Calculations with r2SCAN in VASP supply the density and band gap of 7 crystals of four elements, and the table collects the results. The column for mean atomic mass stands apart from the rest, because it is determined by the formula rather than obtained from the calculations.

| crystal | structure | mean atomic mass (u) | density (g/cm³) | band gap (eV) |
|---|---|---|---|---|
| Cd4Hg2SeS5 | P3m1 | 90.8 | 5.7 | 0.32 |
| Al5Ga3Sb4As4 | Pm | 70.7 | 4.5 | 0.37 |
| Zr3WMo2N6 | P3m1 | 61.1 | 9.1 | 0.00 |
| ZrNbCN | P4/mmm | 52.5 | 7.5 | 0.00 |
| SrTi2SnO6 | Amm2 | 39.8 | 5.3 | 1.92 |
| Sc3GaInN5 | I4mm | 38.9 | 5.7 | 0.90 |
| SrZrAl2O6 | I-42m | 32.9 | 5.4 | 3.24 |

Averaged over the 3 crystals that contain nitrogen, the band gap comes to 0.30 eV. The remaining crystals give a mean of 1.46 eV. The table suggests that the density runs against the band gap, so that a larger band gap generally goes along with a lower density. Compare SrZrAl2O6 with Al5Ga3Sb4As4: SrZrAl2O6 has the larger band gap, 3.24 eV against 0.37 eV, while its density of 5.4 g/cm³ is higher than the 4.5 g/cm³ of Al5Ga3Sb4As4.

These calculations cannot tell us whether each of the crystals can be made, and some of them have so far existed only on paper.